Calculated values for crystals that contain nitrogen: band gap and Poisson's ratio

For 13 crystals that contain nitrogen, the band gap and Poisson's ratio were computed with VASP 6.6.1 using PBEsol. The values are collected in the table below.

```json
[
  {"crystal": "HfWCN", "structure": "P3m1", "band gap (eV)": 0.00, "Poisson's ratio": 0.2397},
  {"crystal": "TiNb2N3", "structure": "I4/mmm", "band gap (eV)": 0.00, "Poisson's ratio": 0.2751},
  {"crystal": "Nb3CN2", "structure": "I4/mmm", "band gap (eV)": 0.00, "Poisson's ratio": 0.2714},
  {"crystal": "TiN", "structure": "NiAs type", "band gap (eV)": 0.00, "Poisson's ratio": 0.2749},
  {"crystal": "Zr2Hf2CN3", "structure": "P-3m1", "band gap (eV)": 0.00, "Poisson's ratio": 0.2434},
  {"crystal": "YScInN3", "structure": "I4mm", "band gap (eV)": 0.56, "Poisson's ratio": 0.2422},
  {"crystal": "ScAlGa2N4", "structure": "P2/m", "band gap (eV)": 1.29, "Poisson's ratio": 0.2552},
  {"crystal": "NaSbN2", "structure": "R-3m", "band gap (eV)": 1.62, "Poisson's ratio": 0.2198},
  {"crystal": "CuPN2", "structure": "I-42d", "band gap (eV)": 1.77, "Poisson's ratio": 0.2994},
  {"crystal": "GdCN2F", "structure": "Cmcm", "band gap (eV)": 1.95, "Poisson's ratio": 0.2599},
  {"crystal": "Ti2N2O", "structure": "Cmc2_1", "band gap (eV)": 2.10, "Poisson's ratio": 0.3759},
  {"crystal": "Ca2NCl", "structure": "R-3m", "band gap (eV)": 2.24, "Poisson's ratio": 0.2323},
  {"crystal": "Zn2GaPN4", "structure": "I-4", "band gap (eV)": 2.45, "Poisson's ratio": 0.2719}
]
```

The highest Poisson's ratio in the table, 0.3759, belongs to Ti2N2O, whereas NaSbN2 has the lowest, 0.2198. No clear relation between Poisson's ratio and band gap emerges from this table. Splitting the table, one finds a mean Poisson's ratio of 0.3086 among the 3 crystals that contain titanium and of 0.2535 among the others. The crystals Nb3CN2 and Zn2GaPN4 have nearly the same Poisson's ratio (0.2714 and 0.2719), yet they differ clearly in band gap, with 0.00 eV and 2.45 eV.